**Table of Poisson's ratio, elastic constant C44, Young's modulus and Fermi velocity for crystals of two elements**

I calculated the Poisson's ratio, elastic constant C44, Young's modulus and Fermi velocity of 10 crystals of two elements with revPBE, using SIESTA, and collected the results in the table below.

```json
[
  {"crystal": "CdAg (WC type)", "Poisson's ratio": 0.35, "C44 (GPa)": 26.52, "Young's modulus (GPa)": 61.86, "mean Fermi velocity (×10⁵ m/s)": 12.6},
  {"crystal": "HgS (rock salt)", "Poisson's ratio": 0.37, "C44 (GPa)": 21.44, "Young's modulus (GPa)": 62.41, "mean Fermi velocity (×10⁵ m/s)": 4.7},
  {"crystal": "NbIr3 (Cu3Au type)", "Poisson's ratio": 0.24, "C44 (GPa)": 242.65, "Young's modulus (GPa)": 490.09, "mean Fermi velocity (×10⁵ m/s)": 5.9},
  {"crystal": "FePd3 (Cu3Au type)", "Poisson's ratio": 0.32, "C44 (GPa)": 95.89, "Young's modulus (GPa)": 178.30, "mean Fermi velocity (×10⁵ m/s)": 3.2},
  {"crystal": "Li3Au (Fm-3m)", "Poisson's ratio": 0.36, "C44 (GPa)": 27.74, "Young's modulus (GPa)": 31.30, "mean Fermi velocity (×10⁵ m/s)": 7.3},
  {"crystal": "MnPt3 (Cu3Au type)", "Poisson's ratio": 0.32, "C44 (GPa)": 103.67, "Young's modulus (GPa)": 211.44, "mean Fermi velocity (×10⁵ m/s)": 4.1},
  {"crystal": "AlRu (CsCl type)", "Poisson's ratio": 0.27, "C44 (GPa)": 124.51, "Young's modulus (GPa)": 267.65, "mean Fermi velocity (×10⁵ m/s)": 5.3},
  {"crystal": "Li3Hg (Fm-3m)", "Poisson's ratio": 0.34, "C44 (GPa)": 28.38, "Young's modulus (GPa)": 32.41, "mean Fermi velocity (×10⁵ m/s)": 8.5},
  {"crystal": "FeMo (CsCl type)", "Poisson's ratio": 0.35, "C44 (GPa)": 107.55, "Young's modulus (GPa)": 185.03, "mean Fermi velocity (×10⁵ m/s)": 4.2},
  {"crystal": "YZn (CsCl type)", "Poisson's ratio": 0.28, "C44 (GPa)": 47.74, "Young's modulus (GPa)": 85.68, "mean Fermi velocity (×10⁵ m/s)": 3.0}
]
```

Most crystals with a higher Young's modulus also come out with a higher elastic constant C44. This does not hold for HgS and Li3Au: HgS has the higher Young's modulus of the two, 62.41 GPa against 31.30 GPa, and still the lower elastic constant C44, 21.44 GPa against 27.74 GPa. Of all the crystals here, NbIr3 has the highest Young's modulus (490.09 GPa) and Li3Au the lowest Young's modulus (31.30 GPa).